For 11 crystals of three elements, the band gaps were calculated with PBEsol using ABINIT 10.8.3, and the results are given in the table. Prior to these calculations, the structures were relaxed with LDA. Unlike the other quantities, the mean atomic mass was not calculated but derived from the formula.

```
crystal	band gap (eV)	mean atomic mass (u)
V6PN2 (P312)	0.000	40.52
MgCuO2 (P-6m2)	0.000	29.96
TiCo2Bi (Heusler)	0.000	93.68
ScHfN2 (P4/mmm)	0.000	62.87
NbIrS (Pmn2_1)	0.391	105.73
TiSi7C8 (P3m1)	0.792	21.28
HfSi7C8 (P3m1)	0.868	29.45
IrPS (Pmn2_1)	1.157	85.08
MgZnSe2 (R3m)	1.700	61.91
BaTiO3 (cubic perovskite)	1.790	46.64
SrTiO3 (I4/mcm)	2.015	36.70
```

The band gap of ScHfN2 is 0.000 eV, that of MgZnSe2 is 1.700 eV, although their mean atomic masses are close, at 62.87 u and 61.91 u. When the crystals are compared by mean atomic mass, no consistent pattern in the band gap emerges.